# Band gap and volume per atom in crystals that contain oxygen

For 10 crystals that contain oxygen, the band gap and volume per atom were calculated with r2SCAN using VASP, and the results are collected in the following table. While the other quantities were calculated, the mean atomic mass is obtained simply from the formula.

| crystal | mean atomic mass (u) | band gap (eV) | volume per atom (Å³) |
|---|---|---|---|
| ZnAg2O4 (I4_1/a) | 49.3 | 1.0 | 11.57 |
| SiO2 (R32) | 20.0 | 6.3 | 15.97 |
| La5YTa2O14 (C2/m) | 62.2 | 3.8 | 14.68 |
| Hf3WO8 (P2/m) | 70.6 | 0.0 | 12.18 |
| NbO2F (P4/mmm) | 36.0 | 1.4 | 15.17 |
| K4Br2O (I4/mmm) | 47.5 | 1.4 | 31.26 |
| SnO2 (P6_322) | 50.2 | 2.7 | 24.27 |
| Hf3GeO8 (Pm-3m) | 61.3 | 0.0 | 10.30 |
| LiAgO (half-Heusler) | 43.6 | 0.0 | 12.72 |
| MgCdGe2O4 (P4mm) | 43.2 | 0.6 | 15.00 |

The volume per atom and the band gap tend to rise together: most crystals with a larger volume per atom also have a larger band gap. The comparison of K4Br2O with La5YTa2O14 runs against this pattern. Although K4Br2O has a larger volume per atom (31.26 Å³ versus 14.68 Å³), its band gap of 1.4 eV is smaller than that of La5YTa2O14 (3.8 eV). Another case that runs against the tendency involves LiAgO and ZnAg2O4. The volume per atom is larger for LiAgO, at 12.72 Å³, than for ZnAg2O4, at 11.57 Å³, whereas the band gap is smaller for LiAgO (0.0 eV) than for ZnAg2O4 (1.0 eV).